## Point defects in crystals that contain niobium, calculated distance to the site's neighbours and maximum atomic spin moment

This table gives 7 point defects in crystals that contain niobium with their distance to the site's neighbours and maximum atomic spin moment, calculated in Quantum ESPRESSO with PBEsol.

| crystal | crystal structure | defect | mean distance to neighbours (Å) | max. spin moment of an atom (μB) |
|---|---|---|---|---|
| NaNbO3 | R3c | 8.33% N | 2.01 | 0.51 |
| Li2TaNbO6 | R3 | Co-doped, cell of 40 atoms | 2.11 | 1.95 |
| TaNbV2O10 | P4 | 10% N | 1.76 | 0.44 |
| YNbO4 | C2/c | 6.25% N | 1.91 | 0.50 |
| Nb3VC2N2 | P3m1 | 25% Cl | 2.62 | 0.90 |
| NbFeO4 | Cmmm | Cl-doped, +2% biaxial strain in the (001) plane, cell of 24 atoms | 2.33 | 3.57 |
| NbV3O8 | Pmm2 | 6.25% N | 1.87 | 0.82 |

Of all entries, Nb3VC2N2 with 25% Cl has the largest distance to the site's neighbours, 2.62 Å, and TaNbV2O10 with 10% N the smallest distance to the site's neighbours, 1.76 Å. On the whole, distance to the site's neighbours follows maximum atomic spin moment: the larger the maximum atomic spin moment, the larger the distance to the site's neighbours, with exceptions. Compare Co-doped Li2TaNbO6 and Nb3VC2N2 with 25% Cl. Co-doped Li2TaNbO6 has a larger maximum atomic spin moment (1.95 μB vs 0.90 μB), but its distance to the site's neighbours is smaller: 2.11 Å vs 2.62 Å.